For 6 crystals that contain nitrogen, the table gives effective electron mass, band gap and formation energy. Everything in it was computed with PBE in GPAW. Mean atomic mass is just worked out from the formula, so it isn't a computed result like the other columns.

| crystal | structure | electron mass (mₑ) | mean atomic mass (u) | band gap (eV) | formation energy (eV/atom) |
|---|---|---|---|---|---|
| MgGeN2 | P2_1/c | 0.24 | 31 | 2.29 | -0.49 |
| Ca2NF | P-3m1 | 0.36 | 28 | 1.60 | -1.91 |
| ZrSi2GeSn2N8 | Pm | 0.30 | 41 | 1.36 | -0.34 |
| SrMgZnN2 | P2/c | 0.15 | 41 | 1.08 | -0.47 |
| Ge5SnN8 | R-3m | 0.15 | 42 | 1.03 | 0.16 |
| AlGaIn2N4 | Pm | 0.11 | 48 | 0.82 | -0.35 |

There is a general tendency for the band gap to be smaller where the mean atomic mass is higher, with some exceptions. One exception is MgGeN2 compared with Ca2NF: the mean atomic mass of MgGeN2 is higher (31 u against 28 u), but its band gap is larger, at 2.29 eV against 1.60 eV. The largest band gap here belongs to MgGeN2, at 2.29 eV. The smallest band gap belongs to AlGaIn2N4, at 0.82 eV. As a rule, measured band gaps are larger than those calculated with PBE.